For 12 crystals of space group P4/mmm, the shear modulus, density of states near the Fermi level and mean nearest-neighbour distance were calculated with PBE, using the unnamed plane-wave code. The results are gathered in the table below.

| crystal | shear modulus (GPa) | DOS within 0.2 eV of the Fermi level (states/eV per atom) | mean nearest-neighbour distance (Å) |
|---|---|---|---|
| Ba2SnPbO6 | 72.77 | 0.1 | 2.280 |
| CuSnPF | 34.08 | 0.2 | 2.262 |
| LiZnPt2 | 54.38 | 0.2 | 2.600 |
| K2RuMoO6 | 106.38 | 0.3 | 2.100 |
| MgZnTe2 | 21.11 | 0.4 | 2.935 |
| Mg6Zn2PN | 26.95 | 0.4 | 2.414 |
| TaWC2 | 203.65 | 0.4 | 2.208 |
| In2TeSe | 21.24 | 0.4 | 3.055 |
| TaMoC2 | 193.37 | 0.5 | 2.212 |
| Y2ZnPt | 36.34 | 0.6 | 3.046 |
| KPd2As2 | 19.78 | 0.6 | 2.740 |
| MnFe6Co | 95.02 | 0.8 | 2.450 |

Of all the crystals listed, TaWC2 has the highest shear modulus, at 203.65 GPa. The lowest shear modulus belongs to KPd2As2, at 19.78 GPa. If we compare the mean nearest-neighbour distance with the shear modulus, we see a general tendency for a larger mean nearest-neighbour distance to come with a lower shear modulus. MnFe6Co and CuSnPF are one example that goes against this tendency. MnFe6Co has the larger mean nearest-neighbour distance (2.450 Å against 2.262 Å), but its shear modulus is higher: 95.02 GPa against 34.08 GPa.